**Computed mean nearest-neighbour distance, elastic constant C33 and Young's modulus for crystals that contain oxygen**

The following table gives calculated mean nearest-neighbour distance, elastic constant C33 and Young's modulus for 12 crystals that contain oxygen. The calculations used PET-OMat-S+D3(BJ) and were carried out in UPET. The calculations cover structures regardless of whether they can be made. Some of these crystals exist only on paper.

| crystal | mean nearest-neighbour distance (Å) | C33 (GPa) | Young's modulus (GPa) |
|---|---|---|---|
| Ba4Bi2O (I4/mmm) | 3.044 | 57 | 49.9 |
| Ba4As2O (I4/mmm) | 2.903 | 74 | 59.9 |
| PbO (P4/nmm) | 2.341 | 23 | 38.6 |
| LaFe2BiO6 (R3) | 2.075 | 189 | 174.3 |
| HfO2 (P4_2/nmc) | 2.059 | 297 | 190.9 |
| WMoO4 (P-6m2) | 2.056 | 112 | 161.6 |
| NbGaO4 (I-4m2) | 1.982 | 172 | 114.7 |
| Li2WSnO6 (R3) | 1.951 | 250 | 208.6 |
| VAl3O6 (R3) | 1.880 | 375 | 305.3 |
| TaVMo2O11 (R3m) | 1.780 | 69 | 82.2 |
| V2WMoO10 (P-4) | 1.747 | 34 | 67.3 |
| Na2SbNO6 (R32) | 1.712 | 35 | 26.6 |

In most rows, a higher Young's modulus is paired with a higher elastic constant C33. Treat this as a tendency, not a rule. V2WMoO10 and Ba4Bi2O go against this tendency. The Young's modulus of V2WMoO10 (67.3 GPa) is higher than that of Ba4Bi2O (49.9 GPa), yet its elastic constant C33 (34 GPa) is lower than the elastic constant C33 of Ba4Bi2O (57 GPa). The elastic constant C33 spans a range from 23 GPa for PbO up to 375 GPa for VAl3O6.